Listed: 7 crystals that contain selenium, with their longitudinal speed of sound, Poisson's ratio and density from PET-OMAD-S calculations in UPET 0.3.1.

| crystal | structure | longitudinal speed of sound (km/s) | Poisson's ratio | density (g/cm³) |
|---|---|---|---|---|
| Zn7Se6S | Imm2 | 4.433 | 0.30 | 5.2 |
| Mg3Te2Se | P3m1 | 3.767 | 0.36 | 3.7 |
| Zn3CdTeSe2S | Cm | 4.070 | 0.32 | 5.4 |
| Cd3Pb9Te6SeS5 | Cm | 3.099 | 0.32 | 7.9 |
| Hg5Se4S | I-4m2 | 2.946 | 0.38 | 8.0 |
| Zn3CdSe4 | P-43m | 4.106 | 0.32 | 5.5 |
| Zn5CdTe3Se3 | Cm | 3.857 | 0.31 | 5.6 |

- Of all entries, Hg5Se4S has the highest Poisson's ratio and Zn7Se6S the lowest: 0.38 and 0.30.
- Crystals with a higher longitudinal speed of sound mostly have a lower Poisson's ratio.
- Zn3CdSe4 and Zn5CdTe3Se3 go against this. Zn3CdSe4 has the higher longitudinal speed of sound (4.106 km/s against 3.857 km/s), yet its Poisson's ratio is higher: 0.32 against 0.31.
- Of the crystals, 4 contain zinc. Their mean Poisson's ratio is 0.31, against 0.35 for the others.